Below are 9 films with (110) faces that contain platinum with their mean nearest-neighbour distance and surface energy. I computed every value in MACE at the MACE-MPA-0 level.

| crystal | crystal structure | film | mean nearest-neighbour distance (Å) | surface energy (J/m²) |
|---|---|---|---|---|
| Fe2Ni3Pt(110) | P4/mmm | 3.6 Å | 2.44 | 2.013 |
| NiPdPt2(110) | Pmmm | 6.7 Å | 2.67 | 1.508 |
| FeNiPt2(110) | P4/mmm | 7.7 Å | 2.61 | 2.048 |
| MnGaFePt(110) | F-43m | 6.3 Å | 2.55 | 1.527 |
| Al5NiPt2Ru2(110) | P4mm | 6.5 Å | 2.54 | 1.564 |
| AlCoAgPt(110) | F-43m | 8.6 Å | 2.58 | 1.148 |
| Pt(110) | fcc | 9.7 Å | 2.72 | 2.059 |
| MnPtAs(110) | half-Heusler | 6.3 Å | 2.56 | 0.997 |
| BaSrPt2Sb6(110) | Amm2 | 8.0 Å | 2.82 | 0.289 |

The mean nearest-neighbour distance is largest for BaSrPt2Sb6(110), at 2.82 Å, and smallest for Fe2Ni3Pt(110), at 2.44 Å. Across this table, the mean nearest-neighbour distance shows no clear dependence on the surface energy.